Calculations with CP2K at the PBE+D3(BJ) level have now been completed for 16 crystals of two elements, and the table gives their mean nearest-neighbour distance, density and minimum direct gap.

| crystal | structure | mean nearest-neighbour distance (Å) | density (g/cm³) | minimum direct gap (eV) |
|---|---|---|---|---|
| LiCl | wurtzite | 2.35 | 1.8 | 6.00 |
| SiS2 | Ibam | 2.14 | 2.2 | 2.90 |
| AlP | wurtzite | 2.36 | 2.4 | 2.46 |
| BaCl2 | fluorite | 3.19 | 3.4 | 5.59 |
| Al2O3 | C2/m | 1.79 | 3.6 | 4.94 |
| Li3Sb | Fm-3m | 2.76 | 3.7 | 2.80 |
| CuCl | P4_2/ncm | 2.17 | 3.9 | 2.08 |
| GaP | wurtzite | 2.36 | 4.1 | 1.37 |
| ZnS | R3m | 2.33 | 4.1 | 2.11 |
| K2Te3 | Pnma | 3.11 | 4.2 | 0.74 |
| CuCl | zinc blende | 2.32 | 4.3 | 0.36 |
| CdI2 | P-3m1 | 3.02 | 5.6 | 2.36 |
| CeO2 | rutile | 2.26 | 6.0 | 2.19 |
| In2Te5 | I4/m | 2.88 | 6.0 | 0.97 |
| Ge3N4 | Fd-3m | 1.94 | 6.4 | 1.95 |
| SnC | zinc blende | 2.20 | 6.6 | 1.36 |

In general, the density is lower where the minimum direct gap is larger, with some exceptions. The trend does not hold for CeO2 and GaP. Although CeO2 has the larger minimum direct gap (2.19 eV against 1.37 eV), its density is higher: 6.0 g/cm³ against 4.1 g/cm³.